The table below gathers 12 boron interstitials and gives their density of states near the Fermi level and defect formation energy, all calculated with r2SCAN in VASP.

```
crystal,crystal structure,defect,DOS within 0.4 eV of the Fermi level (states/eV per atom),defect formation energy (eV)
Rh,fcc,"B interstitial, cell of 28 atoms",1.31,-0.14
V15Ru,Pm-3m,"B interstitial, cell of 33 atoms",1.23,0.55
ZrZn2,cubic Laves,"B interstitial, cell of 25 atoms",0.72,1.20
Zr4HfTiSi4,P4/m,"B interstitial, cell of 31 atoms",0.63,-0.80
ZrMo2,cubic Laves,"B interstitial, cell of 25 atoms",0.60,1.31
TaNbMo2C2,P3m1,"B interstitial, cell of 25 atoms",0.40,0.33
ZrSi2,Cmcm,"B interstitial, cell of 31 atoms",0.35,2.61
HfTiMo2Si4,C2/m,"B interstitial, cell of 33 atoms",0.35,0.54
ZrHfTiN3,P3m1,"B interstitial, cell of 25 atoms",0.34,6.17
Cu4Pd,I4/m,"B interstitial, cell of 31 atoms",0.31,1.42
ZrNb3B8,P6/mmm,"B interstitial, cell of 25 atoms",0.28,6.21
ZrTa2C3,Immm,"B interstitial, cell of 31 atoms",0.25,3.35
```

The density of states near the Fermi level spans a range from 0.25 states/eV per atom for the B interstitial in ZrTa2C3 up to 1.31 states/eV per atom for the B interstitial in Rh. In most cases, the crystals with the higher defect formation energy turn out to be the ones with the lower density of states near the Fermi level. The comparison between the B interstitial in ZrZn2 and the B interstitial in TaNbMo2C2 breaks the pattern. The defect formation energy is 1.20 eV for the B interstitial in ZrZn2 and 0.33 eV for the B interstitial in TaNbMo2C2, but the density of states near the Fermi level of the B interstitial in ZrZn2, 0.72 states/eV per atom, is higher than the 0.40 states/eV per atom found for the B interstitial in TaNbMo2C2. A near tie in defect formation energy (0.55 eV for the B interstitial in V15Ru, 0.54 eV for the B interstitial in HfTiMo2Si4) does not carry over to the density of states near the Fermi level, which is 1.23 states/eV per atom for the B interstitial in V15Ru and 0.35 states/eV per atom for the B interstitial in HfTiMo2Si4.